**Table: band gap and elastic constant C11 for crystals that contain caesium**

We ran PBEsol calculations in GPAW on 7 crystals that contain caesium and collected their band gap and elastic constant C11 in the table below.

```
crystal           structure  band gap (eV)  C11 (GPa)
Cs2NaF3               P-3m1            5.5      34.52
CsI               rock salt            3.9      25.00
CsRbCa2I6            P4/mmm            3.6      38.35
Cs2CdPbI6             Fm-3m            1.0      38.30
CsNaGeH6              F-43m            0.7      31.75
CsBi                 P4/mmm            0.0      57.79
CsHfF3     cubic perovskite            0.0     132.68
```

There is a rough trend in the table: a larger band gap mostly comes with a lower elastic constant C11. An exception to watch for is CsRbCa2I6. Its band gap of 3.6 eV is above the 0.7 eV of CsNaGeH6, and still its elastic constant C11 (38.35 GPa) is higher than that of CsNaGeH6 (31.75 GPa). Whether all of these crystals can be made is not something these calculations reveal. Some of them exist only on paper.